The following table gives mean nearest-neighbour distance and density for 9 crystals of three elements. The values were obtained from WC calculations performed with GPAW 26.7.0. The values of mean atomic mass derive from the composition, not from the calculations.

\begin{tabular}{lrrrr}
\hline
crystal & structure & mean nearest-neighbour distance (Å) & density (g/cm³) & mean atomic mass (u) \\
\hline
InAuSn2 & P-6m2 & 2.89 & 8.972 & 137.30 \\
GaAgO2 & P6\_3/mmc & 2.03 & 7.178 & 52.40 \\
ReW3O12 & I4mm & 1.83 & 7.056 & 58.11 \\
ScInN2 & R-3m & 2.26 & 6.579 & 46.95 \\
Cs2PdI6 & I4/mmm & 2.99 & 5.344 & 125.96 \\
Si2GeN4 & Imma & 1.83 & 4.922 & 26.40 \\
BaSiF6 & R-3m & 1.84 & 4.477 & 34.93 \\
Cu2SiS3 & Cmc2\_1 & 2.17 & 4.037 & 41.89 \\
LiBO2 & I-42d & 1.61 & 2.844 & 12.44 \\
\hline
\end{tabular}

As a rule, though not without exception, the crystals with a higher density also show a higher mean atomic mass. GaAgO2 and Cs2PdI6 run against this tendency. The density of GaAgO2 is higher (7.178 g/cm³ against 5.344 g/cm³), yet its mean atomic mass is lower (52.40 u against 125.96 u). That Cs2PdI6 is less dense than GaAgO2 while having heavier atoms is explained by the volume per atom alone. It amounts to 39.14 Å³ for Cs2PdI6, whereas GaAgO2 has 12.12 Å³. Averaged over the 3 crystals that contain silicon, the density is 4.479 g/cm³. For the remaining crystals the mean is 6.329 g/cm³.